Table of minimum direct gaps for crystals that contain selenium

Calculated values only: minimum direct gaps of 11 crystals that contain selenium, obtained with VASP at the r2SCAN level. The crystal structures were relaxed beforehand with PBEsol. No calculation lies behind the mean atomic mass. It is fixed by the composition in the formula.

```
crystal	structure	minimum direct gap (eV)	mean atomic mass (u)
Cd3SeS2	P31m	1.4	80.1
ZrSe2	P4_2/nmc	0.8	83.1
Mg4PbTe4Se	R3m	1.9	89.4
Cd4TeSeS2	P-4m2	0.9	90.0
Cs2SeBr6	Fm-3m	2.4	91.6
In2CdSe4	I-4	1.4	94.0
La8Te3Se3N4	Pm	1.0	99.3
In4Se3	Pnnm	0.3	99.5
Cd3Te2Se	I-4m2	1.1	111.9
NbTl3Se2S2	Fmm2	1.8	116.0
CdPbTeSe	P3m1	1.8	131.5
```

For these entries, minimum direct gap and mean atomic mass appear unrelated. Between In4Se3 (0.3 eV) and Cs2SeBr6 (2.4 eV) lies the whole spread of minimum direct gap in this table.